Crystals that contain oxygen: calculated degree of spin polarisation near the Fermi level and net spin moment per atom

For 9 crystals that contain oxygen, the degree of spin polarisation near the Fermi level and net spin moment per atom were calculated with PBEsol. The program used was Quantum ESPRESSO. The table below shows the results. All structures had first been relaxed with PBE. The properties were then calculated with another method. Unlike the other columns, the mean atomic mass is fixed by the formula and needs no calculation.

| crystal | structure | degree of spin polarisation (%) | net moment per atom (μB) | mean atomic mass (u) |
|---|---|---|---|---|
| Fe2RuBiO6 | R3 | 90.9 | 0.100 | 51.77 |
| KScRu2O6 | Amm2 | 15.5 | 0.149 | 38.22 |
| Sr2NbVO6 | P4/mmm | 44.3 | 0.162 | 41.51 |
| MgOsO3 | R-3 | 44.1 | 0.183 | 52.51 |
| Sr2TaVO6 | P4/mmm | 70.2 | 0.191 | 50.31 |
| CsTiSeO | Pmm2 | 91.4 | 0.249 | 68.94 |
| La2CoO4 | I4/mmm | 59.9 | 0.269 | 57.25 |
| Ba2CoMoO6 | Fm-3m | 100.0 | 0.300 | 52.55 |
| SrRu2PbO6 | I-42m | 28.2 | 0.338 | 59.30 |

- Of all crystals in the table, SrRu2PbO6 has the largest net spin moment per atom and Fe2RuBiO6 the smallest.
- The table shows a tendency for the net spin moment per atom to increase with the mean atomic mass. Some crystals do not fit this tendency.
- Compare Fe2RuBiO6 and Sr2NbVO6. Fe2RuBiO6 has the higher mean atomic mass, 51.77 u against 41.51 u. Its net spin moment per atom, however, is smaller: 0.100 μB against 0.162 μB.
- Likewise, CsTiSeO does not follow the tendency when set against Ba2CoMoO6. With 68.94 u, CsTiSeO has the higher mean atomic mass, while Ba2CoMoO6 has 52.55 u. The net spin moment per atom of CsTiSeO, however, is smaller: 0.249 μB, where Ba2CoMoO6 has 0.300 μB.
- For MgOsO3 and Ba2CoMoO6, the mean atomic mass is 52.51 u and 52.55 u, respectively, which is nearly the same. The net spin moment per atom is 0.183 μB and 0.300 μB, which is clearly different.